The table below gives the elastic constant C11, elastic constant C13, density and elastic constant C12 of 11 crystals of space group R3m that contain chlorine, calculated with MACE-MPA-0 in MACE.

| crystal | C11 (GPa) | C13 (GPa) | density (g/cm³) | C12 (GPa) |
|---|---|---|---|---|
| CsRbCl2O6 | 37.8 | 13 | 3.0 | 14.2 |
| Cu2BiCl | 51.7 | 31 | 6.9 | 41.2 |
| LiInAsCl | 58.1 | 10 | 3.6 | 22.1 |
| NaAuBrCl | 48.5 | 11 | 4.5 | 39.8 |
| Y2Ni3AsCl | 116.5 | 45 | 6.1 | 70.1 |
| KSe3Cl | 3.7 | 3 | 3.2 | 49.5 |
| Mg2PCl | 63.2 | 14 | 1.9 | 40.5 |
| NaAgBrCl | 32.2 | 19 | 4.1 | 24.8 |
| Li3Ag2BrCl4 | 29.1 | 18 | 3.1 | 16.8 |
| Y2Ni3SbCl | 56.4 | 46 | 6.5 | 77.8 |
| InAgAsCl | 55.3 | 24 | 4.8 | 25.9 |

On the whole, the density and the elastic constant C13 rise together: a higher density mostly goes with a higher elastic constant C13. For LiInAsCl and Mg2PCl, the relation is reversed. The density of LiInAsCl is higher (3.6 g/cm³ against 1.9 g/cm³), but its elastic constant C13 is lower (10 GPa against 14 GPa).